Single layers: in-plane Young's modulus, mean nearest-neighbour distance and ionisation energy

In-plane Young's modulus, mean nearest-neighbour distance and ionisation energy, calculated with PBE in GPAW, for 6 single layers. Values are below.

```
crystal     in-plane Young's modulus (N/m)  mean nearest-neighbour distance (Å)  ionisation energy (eV)
Hf3TeSe2S3                           67.88                                2.622                   5.411
AlSe                                 67.99                                2.473                   5.843
AlGaSeS                              70.18                                2.391                   6.036
MgO                                 114.31                                2.002                   4.929
MoS2                                123.37                                2.413                   5.953
SiC                                 161.19                                1.791                   5.038
```

Where the mean nearest-neighbour distance is larger, the in-plane Young's modulus is mostly lower. Not all pairs follow. For MoS2, mean nearest-neighbour distance is 2.413 Å and in-plane Young's modulus is 123.37 N/m. For AlGaSeS, mean nearest-neighbour distance is 2.391 Å and in-plane Young's modulus is 70.18 N/m. So the larger mean nearest-neighbour distance comes with the higher in-plane Young's modulus here.